This table holds the formation energy, density of states near the Fermi level and lattice parameter a that I calculated for 9 crystals of space group P3m1. The calculations were done with SOGGA in VASP. I did not calculate the mean atomic mass. It is taken from the formula of each crystal.

```
crystal,formation energy (eV/atom),DOS within 0.2 eV of the Fermi level (states/eV per atom),a (Å),mean atomic mass (u)
Ga2InAsN2,-0.07,0.1,3.5330,60
Ga2SbAsN2,0.18,0.2,3.7740,61
AlGa2AsN2,-0.43,0.2,3.3228,45
Ta2Nb2CN,-0.81,0.4,3.0980,96
Ta2V2CN,-0.78,0.4,2.9899,82
ZnCuTe2,-0.12,0.5,4.1096,96
Zr2Ta2CN,-0.91,0.6,3.1523,95
Ti2Ta2CN,-0.97,0.7,3.0370,81
ZnCuO2,-0.88,0.7,3.1771,40
```

Crystals with a higher formation energy mostly have a larger lattice parameter a as well. Ta2V2CN and Zr2Ta2CN are an exception. Ta2V2CN has the higher formation energy (-0.78 eV/atom against -0.91 eV/atom). Yet its lattice parameter a is smaller, at 2.9899 Å against 3.1523 Å.